# Films that contain nitrogen: maximum atomic spin moment and work function

For 11 films that contain nitrogen I calculated the maximum atomic spin moment and work function with PBE, using VASP, and collected the results below.

```
crystal            crystal structure                    film  max. spin moment of an atom (μB)  work function (eV)
GdYN2(001)                         –  10 Å, Y at the surface                               6.8               3.052
TaFeN2(11-20)                  P-6m2                   7.4 Å                               3.2               4.166
Cr2W3N5(11-20)                     –  7 Å, Cr at the surface                               2.4               4.049
CrN(11-20)                   WC type                   8.0 Å                               1.7               4.224
Ta5V2N7(11-20)                     –  10 Å, V at the surface                               1.3               4.054
Sc4V3In2N9(10-10)                  –  8 Å, In at the surface                               1.0               4.691
V2Mo3N5(11-20)                     –   7 Å, V at the surface                               1.0               3.924
Hf2CrN3(10-10)                 P-3m1                   5.5 Å                               1.0               3.515
Nb2MoN3(10-10)                     –  8 Å, Mo at the surface                               0.9               3.773
TiMo2N3(101)                       –  8 Å, Ti at the surface                               0.2               3.891
TiWCN(11-20)                    P3m1                   4.4 Å                               0.0               4.039
```

The maximum atomic spin moment runs from 0.0 μB for TiWCN(11-20) up to 6.8 μB for GdYN2(001). I don't see any clear relation between maximum atomic spin moment and work function in this table.